Crystals of three elements: calculated minimum direct gap and mean nearest-neighbour distance

Using Quantum ESPRESSO at the WC level, we calculated the minimum direct gap and mean nearest-neighbour distance of 9 crystals of three elements. The results are tabulated below.

```
crystal           structure  minimum direct gap (eV)  mean nearest-neighbour distance (Å)
KMgF3      cubic perovskite                    7.419                                2.162
NaSbF6                Fm-3m                    4.974                                1.962
KCdF3      cubic perovskite                    4.660                                2.382
LaScO3                 P3m1                    3.790                                2.177
La2Br3Cl3               P-6                    3.641                                2.984
SrMg2Sb2              P-3m1                    1.532                                2.961
MgZnTe2                P3m1                    1.239                                2.673
AlInAs2               P-4m2                    0.667                                2.507
InAlSb2                P3m1                    0.405                                2.708
```

The largest mean nearest-neighbour distance in the table belongs to La2Br3Cl3, at 2.984 Å, and the smallest to NaSbF6, at 1.962 Å. There is a broad tendency for a larger minimum direct gap to go with a smaller mean nearest-neighbour distance. Compare La2Br3Cl3 with AlInAs2: the former has the larger minimum direct gap, at 3.641 eV against 0.667 eV, but its mean nearest-neighbour distance of 2.984 Å is larger than the 2.507 Å of AlInAs2.